Band gaps for a set of crystals that contain nitrogen

Listed here are band gaps for 8 crystals that contain nitrogen. They were obtained from calculations with GPAW at the GLLB-SC level. The input structures were relaxed with PBE prior to this work. The mean atomic mass requires no calculation beyond the formula of each crystal.

| crystal | structure | band gap (eV) | mean atomic mass (u) |
|---|---|---|---|
| MgGeN2 | Pna2_1 | 4.44 | 31 |
| Ge2SnN4 | I-42d | 1.94 | 46 |
| ScAl7N8 | Pm | 6.13 | 22 |
| ScBN2 | Pna2_1 | 3.54 | 21 |
| Si3N4 | P31c | 7.30 | 20 |
| Ti3Si3N8 | P-6 | 3.48 | 24 |
| AlGaIn2N4 | Aem2 | 1.76 | 48 |
| Sc2GaN3 | P-3m1 | 2.36 | 34 |

The mean atomic mass and the band gap broadly move in opposite directions: a higher mean atomic mass usually comes with a smaller band gap. The tendency does not hold for MgGeN2 compared with ScBN2. With a higher mean atomic mass (31 u, against 21 u for ScBN2), MgGeN2 has a larger band gap, 4.44 eV against 3.54 eV. At the upper end of the band gap range is Si3N4 with 7.30 eV. At the lower end is AlGaIn2N4 with 1.76 eV.